# Formation energy, net spin moment per atom and degree of spin polarisation near the Fermi level for crystals of space group P2/m

This table holds calculated formation energy, net spin moment per atom and degree of spin polarisation near the Fermi level for 7 crystals of space group P2/m. The method was PBEsol, and the program was VASP.

```
crystal,formation energy (eV/atom),net moment per atom (μB),degree of spin polarisation (%)
Mn3WSb4,0.1736,0.974,29.23
Cd2FeAgO4,-0.7966,0.527,10.92
FeNi,-0.0164,1.584,52.65
TaVTe4,-0.3200,0.214,10.31
Co5Si3Ge2,-0.3637,0.215,13.20
Co2CuAg3,0.3653,0.561,67.16
NiCu,0.0188,0.161,46.27
```

A higher degree of spin polarisation near the Fermi level usually goes with a higher formation energy in this table. Not all pairs follow the trend. FeNi has a higher degree of spin polarisation near the Fermi level than Mn3WSb4 (52.65 % vs. 29.23 %). Its formation energy is lower, though: -0.0164 eV/atom vs. 0.1736 eV/atom. The formation energy spans from -0.7966 eV/atom for Cd2FeAgO4 to 0.3653 eV/atom for Co2CuAg3.